Table of band gap and electron affinity for films with (11-20) faces

Listed below are 8 films with (11-20) faces together with their band gap and electron affinity. All values were calculated with r2SCAN+D3(BJ) using the unnamed plane-wave code. The crystal structures had been relaxed with PBE before these calculations.

| crystal | crystal structure | film | band gap (eV) | electron affinity (eV) |
|---|---|---|---|---|
| GdYSb2(11-20) | R-3m | 4.4 Å | 0.74 | 3.774 |
| AlGaIn2N4(11-20) | P3m1 | 5.1 Å | 0.88 | 4.484 |
| Ga4SbAsP2(11-20) | R3m | 10.2 Å | 0.92 | 4.145 |
| In4CdAs4S(11-20) | R3m | 8.7 Å | 1.17 | 4.125 |
| Zn3CdO4(11-20) | P3m1 | 8.4 Å | 1.30 | 4.747 |
| ZnHg4S5(11-20) | R3m | 6.2 Å | 1.33 | 4.607 |
| GaInAsN(11-20) | R3m | 3.7 Å | 1.53 | 3.911 |
| Zn2Cd2Te3Se(11-20) | R3m | 11.1 Å | 1.67 | 3.908 |

In this table, band gap and electron affinity do not appear to be related in any clear way.